# Point defects in crystals that contain lithium: distance to the site's neighbours and maximum gap near the Fermi level

The distance to the site's neighbours and maximum gap near the Fermi level of 7 point defects in crystals that contain lithium are given in the table below. None of these values is measured: each was calculated with r2SCAN in the unnamed plane-wave code.

```
crystal	crystal structure	defect	mean distance to neighbours (Å)	max. gap near the Fermi level (eV)
LiCl	rock salt	Ag-doped, cell of 54 atoms	2.69	5.1
Li2O	Pnma	As-doped, cell of 48 atoms	2.39	3.9
LiTaO3	R3c	Ag-doped, cell of 70 atoms	2.01	3.0
LiO	P6_3/mmc	Na-doped, cell of 72 atoms	2.23	2.8
Li3NbS4	P-43m	Ag-doped, cell of 32 atoms	2.58	2.8
KNaLi6Pb2O8	P1	Mg-doped, cell of 36 atoms	1.95	2.0
Li2MnN2	P-3m1	4.17% C	2.01	0.7
```

Crystals whose maximum gap near the Fermi level is larger mostly turn out to have a larger distance to the site's neighbours as well. Ag-doped LiTaO3 goes against this. Its maximum gap near the Fermi level is larger than that of Na-doped LiO (3.0 eV against 2.8 eV), yet its distance to the site's neighbours is smaller (2.01 Å against 2.23 Å). Ag-doped LiCl comes out with the largest maximum gap near the Fermi level in the table, 5.1 eV, whilst Li2MnN2 with 4.17% C has the smallest maximum gap near the Fermi level, 0.7 eV.